## Overview of crystals of space group R3m with calculated formation energy, density of states near the Fermi level, Fermi velocity and density

The values in this table come from PBEsol calculations in VASP 6.6.1 and cover the formation energy, density of states near the Fermi level, Fermi velocity and density of 11 crystals of space group R3m.

```
crystal   formation energy (eV/atom)  DOS within 0.2 eV of the Fermi level (states/eV per atom)  mean Fermi velocity (×10⁵ m/s)  density (g/cm³)
HfCrNO                        -1.643                                                       0.42                           2.547           10.602
VAgS2                         -0.586                                                       0.49                           3.521            5.949
AlSbPN                        -0.280                                                       0.23                          12.549            4.904
AuBiTe2                        0.007                                                       0.57                           6.659            9.787
CoSnSb2                        0.255                                                       0.85                           4.035            6.422
NiGeTeS                       -0.127                                                       0.62                           6.516            6.709
TiNbAsC                       -0.772                                                       0.37                           2.977            6.926
NiCuTeSe                      -0.111                                                       0.61                           5.525            7.992
HfMoSiN                       -0.687                                                       0.74                           3.123            9.585
ZnCuSe2                       -0.359                                                       0.48                           4.587            5.665
VCrSiC                        -0.366                                                       1.08                           2.296            5.504
```

- AlSbPN has the highest Fermi velocity in the table, at 12.549 ×10⁵ m/s, and VCrSiC the lowest, at 2.296 ×10⁵ m/s.
- The table shows a tendency for the Fermi velocity to increase along with the formation energy.
- Counter to this tendency, the Fermi velocity of CoSnSb2 (4.035 ×10⁵ m/s) is lower than that of AlSbPN (12.549 ×10⁵ m/s), even though the formation energy of CoSnSb2 is higher (0.255 eV/atom vs -0.280 eV/atom).